Summary: distance to the site's neighbours and change in volume per atom of point defects in crystals that contain indium

I calculated the distance to the site's neighbours and change in volume per atom of 6 point defects in crystals that contain indium with revTPSS, using VASP, and the values are collected below.

```
crystal	crystal structure	defect	mean distance to neighbours (Å)	change in volume (%)
In2SeS2	Cc	25% Br	2.993	7.40
Ga3In3Sb4P2	C222	Sn-doped, cell of 24 atoms	2.816	0.82
AlGa3InSb5	R3m	Sn-doped, cell of 30 atoms	2.703	-0.55
PaInRu2	I4/mmm	25% Sn, −0.8% biaxial strain in the (001) plane	2.837	1.21
Al5InSb6	C222	Hg-doped, cell of 24 atoms	2.789	0.93
InAlSb2	P3m1	Ge-doped, −1% biaxial strain in the (0001) plane, cell of 36 atoms	2.738	0.10
```

Most crystals with a larger distance to the site's neighbours also have a larger change in volume per atom. One exception is Sn-doped Ga3In3Sb4P2: its distance to the site's neighbours is larger than that of Hg-doped Al5InSb6 (2.816 Å against 2.789 Å), yet its change in volume per atom is smaller (0.82 % against 0.93 %). In2SeS2 with 25% Br has the largest distance to the site's neighbours in the table (2.993 Å), and Sn-doped AlGa3InSb5 has the smallest distance to the site's neighbours (2.703 Å).